Collected below are the bulk modulus, shear modulus and density of 8 crystals that contain indium, obtained from MACE-MPA-0 calculations carried out with MACE.

| crystal | structure | bulk modulus (GPa) | shear modulus (GPa) | density (g/cm³) |
|---|---|---|---|---|
| Sc5InN6 | P-6m2 | 157.4 | 71.5 | 4.30 |
| YInSiGeO7 | P1 | 126.2 | 51.0 | 4.69 |
| InFeCo4NiSb | R-3m | 176.1 | 44.5 | 9.34 |
| Zr2InCoAu | Cmmm | 104.4 | 41.2 | 9.57 |
| AlIn2As3 | Cm | 58.6 | 24.0 | 4.87 |
| Ga3InSb3P | Pm | 48.8 | 24.0 | 5.15 |
| Al2GaInSb4 | Pm | 47.7 | 22.8 | 4.80 |
| AlInAg2Te4 | I-4 | 37.5 | 12.8 | 5.40 |

The table shows a general tendency for the shear modulus to rise with the bulk modulus, even if individual crystals depart from it. Counter to this trend, the bulk modulus of InFeCo4NiSb (176.1 GPa) is higher than that of Sc5InN6 (157.4 GPa), and yet the shear modulus of InFeCo4NiSb (44.5 GPa) is lower than that of Sc5InN6 (71.5 GPa). Within this set, Sc5InN6 shows the highest shear modulus and AlInAg2Te4 the lowest.